A table of band gaps for crystals that contain strontium

We calculated the band gaps for 8 crystals that contain strontium and collected the results in the table below. The method was WC, and the program was FLEUR. We did not relax the structures in this step. They had already been relaxed with PBE. The mean atomic mass in the table was not a result of the calculations. It followed directly from the chemical formula.

| crystal | structure | mean atomic mass (u) | band gap (eV) |
|---|---|---|---|
| SrVO3 | cubic perovskite | 37.3 | 0.0 |
| Sr2MgReO6 | Fm-3m | 48.2 | 0.0 |
| BaSr3 | Fm-3m | 100.0 | 0.0 |
| Ba2SrBiP | P4/mmm | 120.4 | 0.0 |
| SrCaSi | Pnma | 51.9 | 0.4 |
| SrMg2P2 | P-3m1 | 39.6 | 1.4 |
| SrMg2N2 | P-3m1 | 32.8 | 1.7 |
| SrTiO3 | Amm2 | 36.7 | 2.0 |

- With a mean atomic mass of 37.3 u, SrVO3 was almost level with SrTiO3 at 36.7 u. The band gap, however, was 0.0 eV for SrVO3 and 2.0 eV for SrTiO3.
- As a rule, a higher mean atomic mass went along with a smaller band gap in this table. The rule was a tendency, and it had exceptions.
- The trend did not hold for every pair. SrCaSi had the higher mean atomic mass (51.9 u against 37.3 u), yet its band gap (0.4 eV) was larger than that of SrVO3 (0.0 eV).